For 16 films with (100) faces that contain oxygen, the band gap and electron affinity were calculated with RPBE using GPAW 26.7.0 and are given below. The structures used had been relaxed beforehand with PBEsol.

| crystal | crystal structure | film | band gap (eV) | electron affinity (eV) |
|---|---|---|---|---|
| AgIO4(100) | I-42m | 10.4 Å | 0.592 | 6.0 |
| GeSnO4(100) | P-42_1m | 6.9 Å | 1.928 | 6.0 |
| SnSiO4(100) | I-4 | 10.5 Å | 2.715 | 5.1 |
| Ga2O3(100) | C2/m | 11.9 Å | 2.243 | 4.8 |
| TaNO(100) | C2/m | 18.6 Å | 2.091 | 4.6 |
| Ga3InO6(100) | – | 12 Å, In at the surface | 2.227 | 4.5 |
| Zr3Se2O4(100) | – | 8 Å, Se at the surface | 1.945 | 4.4 |
| SiO2(100) | Pna2_1 | 10.2 Å | 2.438 | 4.3 |
| AlGa3O6(100) | – | 12 Å, Al at the surface | 2.602 | 4.1 |
| ZrO2(100) | – | 8 Å, O at the surface | 3.722 | 3.5 |
| Al3GaO6(100) | – | 12 Å, Ga at the surface | 3.831 | 3.1 |
| Al3InO6(100) | – | 12 Å, In at the surface | 3.234 | 3.1 |
| Sr2ZrTiO6(100) | I4/m | 11.2 Å | 2.969 | 3.1 |
| Al2O3(100) | – | 12 Å, Al at the surface | 4.521 | 2.2 |
| Li2GeO3(100) | Cmc2_1 | 14.4 Å | 3.910 | 2.1 |
| HfO2(100) | P4_2/nmc | 10.7 Å | 3.809 | 1.7 |

In most cases, the electron affinity is smaller where the band gap is larger. One departure is seen for SnSiO4(100), whose band gap of 2.715 eV is larger than the 1.945 eV of Zr3Se2O4(100), while its electron affinity of 5.1 eV is larger than the 4.4 eV of Zr3Se2O4(100). A further exception is formed by ZrO2(100) and Sr2ZrTiO6(100): ZrO2(100) has the larger band gap of the two (3.722 eV against 2.969 eV), yet its electron affinity is larger than that of Sr2ZrTiO6(100) (3.5 eV against 3.1 eV). A mean band gap of 3.547 eV is found for the 4 crystals that contain aluminium. The others average 2.549 eV.